### Iridium-doped crystals: maximum atomic spin moment, maximum gap near the Fermi level and change in volume per atom

The table lists the maximum atomic spin moment, maximum gap near the Fermi level and change in volume per atom of 8 iridium-doped crystals, calculated with HSE06 in the unnamed code.

\begin{tabular}{lrrrrr}
\hline
crystal & crystal structure & defect & max. spin moment of an atom (μB) & max. gap near the Fermi level (eV) & change in volume (\%) \\
\hline
ZnTe & zinc blende & Ir-doped, cell of 32 atoms & 1.6 & 1.11 & -0.2 \\
CdS & zinc blende & Ir-doped, cell of 32 atoms & 1.7 & 1.26 & -1.3 \\
SnO2 & P4\_2/mnm & Ir-doped, cell of 24 atoms & 0.6 & 1.75 & -1.4 \\
ZnS & wurtzite & Ir-doped, cell of 36 atoms & 1.7 & 1.94 & 0.2 \\
ZrO2 & P4\_2/nmc & Ir-doped, cell of 48 atoms & 0.6 & 2.26 & 0.7 \\
HfO2 & P4\_2/nmc & Ir-doped, cell of 24 atoms & 0.6 & 2.31 & 1.5 \\
BaNi2As2O8 & R-3 & Ir-doped, cell of 52 atoms & 1.8 & 2.50 & 0.8 \\
SiO2 & rutile & Ir-doped, cell of 48 atoms & 0.6 & 3.57 & 2.4 \\
\hline
\end{tabular}

As a rule, a larger change in volume per atom goes with a larger maximum gap near the Fermi level, though not in every case. Ir-doped ZnTe goes against this: its change in volume per atom is larger than that of Ir-doped SnO2 (-0.2 % against -1.4 %), yet its maximum gap near the Fermi level is smaller (1.11 eV against 1.75 eV). For the 5 crystals that contain oxygen, the mean maximum gap near the Fermi level is 2.48 eV, against 1.44 eV for the others. The largest maximum gap near the Fermi level in the table belongs to Ir-doped SiO2 (3.57 eV), the smallest to Ir-doped ZnTe (1.11 eV).